10 zirconium-doped crystals are listed below with their change in volume per atom and substitution energy. All values were calculated with PET-MAD-S 1.6 in UPET.

```
crystal   crystal structure                                                                defect  change in volume (%)  substitution energy (eV)
NaCuAs             P6_3/mmc                                            Zr-doped, cell of 24 atoms                  −6.5                    −2.149
YB2                  P6/mmm                                            Zr-doped, cell of 24 atoms                  −2.3                    −1.156
TiO2                 P2_1/c                                            Zr-doped, cell of 24 atoms                   3.4                    −1.072
WMo2              CdI2 type                                            Zr-doped, cell of 27 atoms                   0.9                    −0.044
TiSi2                  Cmcm                                            Zr-doped, cell of 30 atoms                   1.9                    −0.038
Hf2CN                  R-3m  Zr-doped, −0.5% biaxial strain in the (0001) plane, cell of 32 atoms                   0.2                     0.001
HfTi2CN2               P3m1                                            Zr-doped, cell of 24 atoms                   0.4                     0.180
YIr2            cubic Laves                                            Zr-doped, cell of 24 atoms                  −0.7                     0.455
CaMg2              P6_3/mmc                                            Zr-doped, cell of 36 atoms                  −2.8                     1.186
ThBiSe               P4/nmm                                            Zr-doped, cell of 24 atoms                   0.2                     1.741
```

For Zr-doped TiO2 the change in volume per atom is 3.4 %, the largest change in volume per atom listed. For Zr-doped NaCuAs it is −6.5 %, the smallest change in volume per atom listed. Sorting by the substitution energy gives no recognizable order in the change in volume per atom. Averaged over the 3 crystals that contain titanium, the change in volume per atom is 1.9 %. Averaged over the others, it is −1.6 %. All defects are taken as neutral, with energies for atoms exchanged with the pure elements.